### Crystals that contain indium compared by density and mean nearest-neighbour distance

This table holds calculated values of density and mean nearest-neighbour distance for 14 crystals that contain indium. The calculations used MACE-MPA-0+D3(BJ) and were run in MACE. Mean atomic masses are taken from the formulas and do not depend on the calculations.

```
crystal,structure,density (g/cm³),mean atomic mass (u),mean nearest-neighbour distance (Å)
Ga2In2Bi3As,R3m,6.883,134,2.7117
Al3InHg2Te8,C2,5.817,116,2.6778
Al2GaInSb4,Pmm2,4.993,91,2.6740
In4BiSbP2,Pmm2,5.712,106,2.6653
AlGaIn8As10,Cm,5.333,88,2.5733
GaIn3Se2S2,P3m1,4.856,80,2.5594
LiInSe2,P-4m2,4.567,70,2.5160
GaInS2,P-3m1,4.171,62,2.4495
AlGaInP3,C222,3.822,51,2.4035
Ca2In2O5,Ima2,5.009,43,2.1330
YSc2InO6,R3,5.059,39,2.1197
GaIn3N4,P3m1,6.626,59,2.0828
AlInAg2O4,P-6m2,6.748,53,2.0712
AlIn2Cu3O6,C2/m,5.944,45,1.9117
```

At the top of the mean nearest-neighbour distance range stands Ga2In2Bi3As with 2.7117 Å. At the bottom stands AlIn2Cu3O6 with 1.9117 Å. In most pairs of crystals, the one with the larger mean nearest-neighbour distance also has the higher mean atomic mass.

Ca2In2O5 and AlInAg2O4 go against this tendency. Ca2In2O5 has the larger mean nearest-neighbour distance (2.1330 Å against 2.0712 Å), yet its mean atomic mass, 43 u, is lower than that of AlInAg2O4, 53 u. Likewise, AlGaInP3 has a larger mean nearest-neighbour distance than GaIn3N4 (2.4035 Å against 2.0828 Å), and still its mean atomic mass is lower: 51 u for AlGaInP3, 59 u for GaIn3N4.